Calculated lattice parameter a, shear modulus, band gap and isotopically pure lattice thermal conductivity at 300 K for crystals of space group P3m1 that contain sulfur

For 6 crystals of space group P3m1 that contain sulfur, the table gives the lattice parameter a, shear modulus, band gap and isotopically pure lattice thermal conductivity at 300 K as calculated with PBEsol in VASP.

| crystal | a (Å) | shear modulus (GPa) | band gap (eV) | lattice thermal conductivity at 300 K, single isotopes (W/(m K)) |
|---|---|---|---|---|
| CuSbS2 | 3.8552 | 30.6 | 0.33 | 2.5 |
| Cd3TeS2 | 4.2710 | 15.1 | 0.00 | 4.7 |
| ZnCd2S3 | 3.9997 | 20.7 | 1.14 | 9.1 |
| MgCd2S3 | 4.0859 | 17.7 | 1.50 | 10.6 |
| Zn2CdS3 | 3.8853 | 26.5 | 1.41 | 11.1 |
| MgZn2S3 | 3.8503 | 26.7 | 2.26 | 17.3 |

Where the lattice parameter a is larger, the shear modulus tends to be lower. The tendency fails for CuSbS2 against MgZn2S3: the lattice parameter a of CuSbS2 is larger (3.8552 Å versus 3.8503 Å), and still its shear modulus is higher (30.6 GPa versus 26.7 GPa). The shear modulus ranges from 15.1 GPa for Cd3TeS2 to 30.6 GPa for CuSbS2.